This table summarises the volume per atom and maximum atomic spin moment of 12 crystals that contain ruthenium. The values are not measured but were calculated with PBE in the unnamed code.

```
crystal              volume per atom (Å³)  max. spin moment of an atom (μB)
BaSrRu2O6 (Imm2)                    12.82                             1.025
NbCr2RuC2 (P4mm)                    11.27                             0.419
La2CoRuO6 (P2_1/c)                  12.55                             2.451
TiRuPb2O6 (I4/m)                    12.53                             1.054
CoRuSiGe (P2_1)                     13.03                             0.812
Zn2RhRu (Heusler)                   13.82                             0.568
FeNi3PtRu3 (P-4m2)                  12.71                             2.418
CoPdPtRu (Pmmm)                     14.11                             1.907
Ru2SnPbO6 (P4/mmm)                  12.57                             0.819
Ni3Ru (R-3m)                        11.80                             0.563
La2Fe3Ru3Si4 (P2/m)                 15.92                             1.534
Ni3Ru3P4 (Pmm2)                     13.05                             0.259
```

In these data, knowledge of the volume per atom gives little indication of the maximum atomic spin moment. With a volume per atom of 12.53 Å³, TiRuPb2O6 closely matches FeNi3PtRu3 (12.71 Å³), but the maximum atomic spin moment of TiRuPb2O6, 1.054 μB, is clearly distinct from the 2.418 μB of FeNi3PtRu3. The volume per atom is largest for La2Fe3Ru3Si4, at 15.92 Å³, and smallest for NbCr2RuC2, at 11.27 Å³.